# Results for crystals that contain chromium: Poisson's ratio and Debye temperature

For 11 crystals that contain chromium we calculated the Poisson's ratio and Debye temperature with MACE-MPA-0 in MACE 0.3.16, and the results are in the table below.

```
crystal           Poisson's ratio  elastic Debye temperature (K)
MnCrB8 (C2/m)                0.22                        1167.14
TiCrC2 (R-3m)                0.25                         859.05
CrSi2 (P6_222)               0.22                         757.89
TiCrCN (Pmmm)                0.26                         711.46
Cr6SiAs (Pm-3)               0.27                         594.45
TaCr2CN2 (Amm2)              0.28                         592.29
Cr6Cu2CN (Fm-3m)             0.29                         553.91
Cr3FeS8 (R-3)                0.19                         541.53
TiCr2MoN4 (P2/m)             0.34                         540.43
Hf2NbCr2N5 (R3m)             0.30                         505.92
NbCrSiC (R3m)                0.31                         483.21
```

The Poisson's ratio ranges from 0.19 for Cr3FeS8 up to 0.34 for TiCr2MoN4. On the whole, the Debye temperature and the Poisson's ratio move in opposite directions: a higher Debye temperature tends to come with a lower Poisson's ratio. TiCrCN and Cr3FeS8 do not follow this. The Debye temperature of TiCrCN is higher (711.46 K versus 541.53 K), but its Poisson's ratio of 0.26 is higher than the 0.19 of Cr3FeS8. If we split the table, the 5 crystals that contain nitrogen average 0.29 in Poisson's ratio, and the remaining ones 0.24. Cr3FeS8 and TiCr2MoN4 have nearly the same Debye temperature (541.53 K and 540.43 K), but clearly different Poisson's ratios (0.19 and 0.34).